# Substitution energy and change in volume per atom in point defects in crystals that contain fluorine

Here we collect the substitution energy and change in volume per atom of 14 point defects in crystals that contain fluorine. The values come from calculations with PET-OMat-S+D3(BJ), run in UPET 0.3.1.

```
crystal	crystal structure	defect	substitution energy (eV)	change in volume (%)
RbCdF3	cubic perovskite	Ba-doped, cell of 40 atoms	-2.2	0.463
RbKAs2F12	P-1	Sb-doped, cell of 32 atoms	-1.2	1.972
KIF4	I4/mcm	Te-doped, cell of 24 atoms	-0.7	-0.452
CsKGaAgF6	F-43m	Rb-doped, cell of 40 atoms	0.0	-0.950
PbBrF	P4/nmm	I-doped, cell of 24 atoms	0.6	2.212
KMgF3	cubic perovskite	Na-doped, cell of 35 atoms	0.6	-1.002
KGaF4	I-4m2	In-doped, cell of 30 atoms	0.9	1.958
Cs2PtF6	Fm-3m	Cu-doped, cell of 36 atoms	1.2	-1.075
CsKF2	P4/mmm	Tl-doped, cell of 32 atoms	1.8	-1.822
NaBiF4	R-3m	Cd-doped, cell of 24 atoms	2.5	-5.801
SrF2	I4/mmm	Pb-doped, −2.25% biaxial strain in the (001) plane, cell of 24 atoms	4.8	0.639
CaF2	fluorite	Cd-doped, cell of 48 atoms	5.4	-0.066
Cs2SiF6	Fm-3m	Sb-doped, cell of 36 atoms	5.4	3.020
TiSnF8	Cmmm	Bi-doped, cell of 40 atoms	6.9	5.178
```

We find no clear link between the substitution energy and the change in volume per atom here. Bi-doped TiSnF8 has the largest change in volume per atom in the table, 5.178 %. Cd-doped NaBiF4 has the smallest, −5.801 %. Only neutral defects are considered. The energies are for atoms exchanged with the pure elements.